Fermi velocities computed for crystals of space group P4/mmm

For 14 crystals of space group P4/mmm, Fermi velocities were calculated with LAK using VASP. The results are given below. Structures used in these calculations had been relaxed with PBE. Mean atomic masses are obtained from the formulas, not from the calculations.

| crystal | mean atomic mass (u) | mean Fermi velocity (×10⁵ m/s) |
|---|---|---|
| ZrHfN2 | 74.43 | 10.1 |
| IrW | 188.03 | 8.4 |
| TiTaN2 | 64.21 | 8.1 |
| GaTlBi2 | 173.02 | 7.4 |
| CuHg2Ir | 164.24 | 7.1 |
| HfCrN2 | 64.62 | 6.1 |
| Al2RhMo | 63.21 | 6.1 |
| CuScO2 | 35.12 | 5.1 |
| Ni2SiGe | 54.53 | 5.0 |
| CoPt | 127.01 | 4.6 |
| Al2RhIr | 87.27 | 4.6 |
| FeNiPt2 | 126.17 | 4.5 |
| Mn2FeNi | 56.10 | 3.6 |
| FeNiIr2 | 124.74 | 3.6 |

In this set of crystals, mean atomic mass shows no clear dependence on Fermi velocity.